Here we collect the mean nearest-neighbour distance and surface energy of 8 films with (001) faces. Every value was calculated with PBEsol, using VASP.

```
crystal	crystal structure	film	mean nearest-neighbour distance (Å)	surface energy (J/m²)
CO2(001)	P4_12_12	4.2 Å	1.2914	-0.37
HfSnSe4(001)	I4_1/a	3.4 Å	2.5925	0.49
CdO(001)	rock salt	11.7 Å	2.3479	0.68
IrSn4(001)	Ccce	9.5 Å	2.6426	1.08
CoSbS(001)	P2_13	11.5 Å	2.2844	1.10
AgP2(001)	P2_1/c	7.1 Å	2.2439	1.12
Cu2Pt(001)	I4/mmm	4.9 Å	2.5680	1.87
ZrHfO4(001)	P2_1	10.4 Å	2.0308	2.24
```

The mean nearest-neighbour distance ranges from 1.2914 Å for CO2(001) up to 2.6426 Å for IrSn4(001). In this table, the surface energy and the mean nearest-neighbour distance show no clear relation to each other.